The numbers below are calculated, not measured. They give volume per atom, formation energy and maximum atomic spin moment for 15 crystals that contain iridium, from PBE+U runs in VASP.

```
crystal	volume per atom (Å³)	formation energy (eV/atom)	max. spin moment of an atom (μB)
Ba2VIrO6 (Fm-3m)	12.9	-2.429	0.0
V2Ir2O7 (Fd-3m)	10.7	-1.710	2.0
Sr3CrIr2O9 (Cmcm)	12.9	-2.229	2.8
Ba6Mn5IrO18 (P3m1)	13.5	-2.402	4.0
Li3Mn2IrO6 (C2/m)	9.8	-1.897	4.2
Fe2NiIrO6 (P-1)	10.4	-1.335	4.2
MnIr2F12 (I-42d)	16.4	-2.062	4.7
EuIr3Ge7 (R-3c)	17.7	-0.410	6.7
EuIn2Ir4Si4 (I-42m)	18.5	-0.647	6.7
Eu2RhIrGe2 (Pmc2_1)	20.6	-0.610	6.7
GdPt3IrAs6 (C2/c)	19.8	-0.606	6.9
Gd6Ir6As17 (I-43m)	21.0	-0.587	6.9
Gd6Al16Ir7 (Fm-3m)	17.6	-0.817	7.0
Gd3Ir4As4 (I-43m)	20.7	-0.557	7.0
La3Gd2Ir2 (C2/c)	29.5	-0.544	7.0
```

The 6 crystals that contain oxygen have a mean maximum atomic spin moment of 2.9 μB. The others average 6.6 μB. If you sort by maximum atomic spin moment, the formation energy mostly rises along with it. A larger maximum atomic spin moment tends to mean a higher formation energy. EuIr3Ge7 and Gd6Al16Ir7 are a counterexample. With 7.0 μB against 6.7 μB, Gd6Al16Ir7 has the larger maximum atomic spin moment. But its formation energy is lower: -0.817 eV/atom, against -0.410 eV/atom for EuIr3Ge7.